**Calculated degree of spin polarisation near the Fermi level and Fermi velocity of crystals of three elements**

The table lists the degree of spin polarisation near the Fermi level and Fermi velocity of 12 crystals of three elements. All values come from calculations with PBE in FLEUR MaX-R8.1.

```
crystal	degree of spin polarisation (%)	mean Fermi velocity (×10⁵ m/s)
CoPd2Pt (Cm)	54.96	2.938
FeNiO2 (P4/mmm)	95.36	1.298
MnAlPt2 (Heusler)	17.44	6.517
CoNiPt (I4mm)	66.86	3.094
Mn2TeS (R-3m)	20.22	4.070
MnCoPd (P3m1)	54.04	2.431
CoAgO2 (P4/mmm)	60.46	2.570
VNi2Sn (Heusler)	47.82	1.922
NiCuRh (P3m1)	34.42	2.986
TiAl2Ni (I4/mmm)	12.30	2.151
TiCrC2 (P4/mmm)	44.37	2.790
MnPtAs (half-Heusler)	75.35	6.219
```

No clear pattern connects the Fermi velocities in this table with the degrees of spin polarisation near the Fermi level.